### Table of mean nearest-neighbour distance and formation energy for crystals that contain calcium

For 12 crystals that contain calcium, the mean nearest-neighbour distance and formation energy were calculated at the PBE level using CP2K 2026.2. The results are collected in the following table.

```
crystal             mean nearest-neighbour distance (Å)  formation energy (eV/atom)
CaZn2Sb2 (P-3m1)                                  2.834                     -0.4414
CaZnCdS3 (P3m1)                                   2.492                     -1.0873
SrCaTa2O6 (P4/mmm)                                2.173                     -2.8973
CaLaNi2S6 (Fm-3m)                                 2.467                     -0.8825
CaAl2Ga2O7 (P-1)                                  1.831                     -2.5186
SrCaHf2O6 (Amm2)                                  2.157                     -3.3488
Ca2MgGe2Pb (I-4)                                  3.039                     -0.2875
Ca3SnO (Pm-3m)                                    2.632                     -1.6125
Ca2VBiO6 (I4/m)                                   2.052                     -2.1363
CaAl8InCo2 (Cmmm)                                 2.537                     -0.2736
Ca4InBi (P4mm)                                    3.264                     -0.5188
Ca2Sb (I4/mmm)                                    3.220                     -0.8963
```

The formation energy and the mean nearest-neighbour distance tend to rise together: where the formation energy is higher, the mean nearest-neighbour distance is usually larger too. An exception: CaAl8InCo2 has a higher formation energy than Ca2Sb (-0.2736 eV/atom and -0.8963 eV/atom), but the mean nearest-neighbour distance of CaAl8InCo2, 2.537 Å, is smaller than that of Ca2Sb, 3.220 Å. The formation energy hardly separates CaLaNi2S6 (-0.8825 eV/atom) from Ca2Sb (-0.8963 eV/atom). The mean nearest-neighbour distance does: 2.467 Å against 3.220 Å.